Table of outward shift of the neighbours and maximum atomic spin moment for point defects in crystals that contain tin

This entry covers 11 point defects in crystals that contain tin. Their outward shift of the neighbours and maximum atomic spin moment come from PBEsol calculations run in VASP 6.6.1.

| crystal | crystal structure | defect | mean outward shift of neighbours (Å) | max. spin moment of an atom (μB) |
|---|---|---|---|---|
| Si3SnO8 | C2 | Si vacancy (site 1 of 2), cell of 23 atoms | -0.22 | 0.755 |
| Ti2MnSnO6 | R3 | Mn-on-Sn antisite, cell of 40 atoms | -0.15 | 4.410 |
| SnPbTe2 | R-3m | Sn-on-Te antisite, cell of 28 atoms | -0.12 | 0.009 |
| Fe3Sn | P6_3/mmc | Fe-on-Sn antisite, cell of 24 atoms | -0.06 | 2.734 |
| TiPtSn | half-Heusler | Ti-on-Pt antisite, cell of 24 atoms | 0.03 | 1.148 |
| Ge2SnN4 | Imma | Sn vacancy, cell of 27 atoms | 0.04 | 0.377 |
| Ba3ZrSn2O9 | P4/mmm | Sn vacancy, cell of 29 atoms | 0.06 | 0.438 |
| SiGeSn2O8 | I-4 | Sn vacancy (8-fold site), cell of 23 atoms | 0.11 | 0.449 |
| TiCo2Sn | Heusler | Sn-on-Co antisite, cell of 32 atoms | 0.14 | 1.004 |
| HfSnO4 | Cmmm | Hf vacancy, cell of 23 atoms | 0.14 | 0.595 |
| SnSiO4 | Cmmm | Si vacancy, +1.5% biaxial strain in the (001) plane, cell of 23 atoms | 0.22 | 0.492 |

The maximum atomic spin moment ranges from 0.009 μB for the Sn-on-Te antisite in SnPbTe2 up to 4.410 μB for the Mn-on-Sn antisite in Ti2MnSnO6. No clear link between the maximum atomic spin moment and the outward shift of the neighbours shows up in these results. Splitting the table helps here: 3 crystals contain titanium, with a mean maximum atomic spin moment of 2.187 μB, against 0.731 μB for the others.